The following table reports calculated band gap, density, formation energy and volume per atom for 8 crystals of space group Aem2, obtained with PBEsol in VASP 6.6.1.

```
crystal,band gap (eV),density (g/cm³),formation energy (eV/atom),volume per atom (Å³)
GaInHgTe4,0.24,6.506,-0.25,32.654
GaInP2,1.04,4.532,-0.29,22.578
CoNiB,0.00,8.471,-0.31,8.393
AlInAg2Se4,0.00,5.417,-0.44,25.804
GaInHgSe4,0.23,6.273,-0.44,26.510
Hf3TaSiC,0.00,13.389,-0.46,15.637
GaInHgS4,0.74,5.210,-0.50,23.373
ZnGa2S4,2.00,3.877,-0.74,20.381
```

The steps down the group in the series GaInHgS4 0.74 eV, GaInHgSe4 0.23 eV, GaInHgTe4 0.24 eV do not produce a uniform change in the band gap. For the majority of entries, a crystal whose density is higher than that of another has a smaller band gap. For GaInHgTe4 and AlInAg2Se4 the trend is reversed: GaInHgTe4 has the higher density of the two (6.506 g/cm³ against 5.417 g/cm³), while its band gap is larger (0.24 eV against 0.00 eV).

Whether all of these crystals can actually be made is not something these calculations can show, and some are known only on paper.